The table lists the band gaps of 11 crystals that contain tin, calculated with HSE06 in VASP 6.6.1. The crystal structures were relaxed beforehand with PBEsol. Mean atomic masses come directly from the formulas, not from the calculations. These calculations say nothing about whether each crystal can be made. Some of them have never been more than hypothetical.

```
crystal      structure  mean atomic mass (u)  band gap (eV)
Ca2TiSnO6         P4mm                 34.27          3.632
Zn2GeSnO6           R3                 41.81          3.230
HfTiSn2O6         Amm2                 55.98          2.985
Ba2SnPbO6         I4/m                 69.66          1.345
SnPbO3            P4mm                 74.78          2.641
ZnHgSnSeS3          P1                 79.98          2.071
HfSnPb2O6         I4mm                 80.76          3.510
Rb4PtSnBr12      P-3m1                 89.69          2.439
Cs4SnTe2S2        Cmm2                107.74          2.458
PtSnS            P2_13                115.28          1.222
SnPb4Te5          R-3m                158.55          0.868
```

Sorting by band gap roughly reverses the order by mean atomic mass: a larger band gap mostly goes with a lower mean atomic mass. Compare HfSnPb2O6 and Ba2SnPbO6: the band gap of HfSnPb2O6 is larger (3.510 eV against 1.345 eV), while its mean atomic mass of 80.76 u is higher than the 69.66 u of Ba2SnPbO6.